Gathered in the table are 11 elemental crystals, together with their density and mean nearest-neighbour distance as calculated with SIESTA using vdW-DF.

```
crystal       density (g/cm³)  mean nearest-neighbour distance (Å)
N (P4_2/mnm)            1.136                                1.135
Ca (fcc)                1.605                                3.885
S (P3_221)              2.037                                2.140
C (R-3m)                2.274                                1.441
Sr (bcc)                2.784                                4.079
Ba (bcc)                3.979                                4.207
Ti (hcp)                4.452                                2.903
Ti (fcc)                4.455                                2.933
Co (fcc)                8.594                                2.525
Ta (fcc)               15.702                                3.002
Pt (fcc)               19.698                                2.854
```

At one end of the range of mean nearest-neighbour distances stands Ba with 4.207 Å, at the other N with 1.135 Å. No consistent connection between the mean nearest-neighbour distance and the density emerges from these data. The comparison of Ti (hcp) and Pt is instructive: their mean nearest-neighbour distances, 2.903 Å and 2.854 Å, nearly coincide, yet their densities of 4.452 g/cm³ and 19.698 g/cm³ are clearly apart.